Below you'll find the basal-plane phonon-limited hole mobility at 300 K and band gap of 9 crystals of two elements. Everything was calculated in VASP 6.6.1 at the r2SCAN+rVV10 level. The mobility also draws on other calculations: HSE06 bands from VASP, and GGA electron–phonon couplings from Quantum ESPRESSO.

| crystal | basal-plane phonon-limited hole mobility at 300 K (cm²/(V s)) | band gap (eV) |
|---|---|---|
| WTe2 (P6_3/mmc) | 963.30 | 0.99 |
| WSe2 (P6_3/mmc) | 454.44 | 1.12 |
| GeSe (P3m1) | 109.40 | 0.21 |
| SiS2 (CdI2 type) | 71.36 | 1.70 |
| BN (P-6m2) | 138.06 | 4.89 |
| BN (R3m) | 203.40 | 4.61 |
| HfS2 (CdI2 type) | 9.14 | 1.35 |
| GeS (P3m1) | 20.92 | 0.67 |
| BS (R-3m) | 93.15 | 2.23 |

Of all the crystals listed, WTe2 comes out with the highest basal-plane phonon-limited hole mobility at 300 K, 963.30 cm²/(V s), while HfS2 has the lowest, 9.14 cm²/(V s). If you try to line up band gap against basal-plane phonon-limited hole mobility at 300 K here, no pattern really shows up. If you split off the 4 crystals that contain sulfur, their average basal-plane phonon-limited hole mobility at 300 K is 48.64 cm²/(V s), compared with 373.72 cm²/(V s) for the others.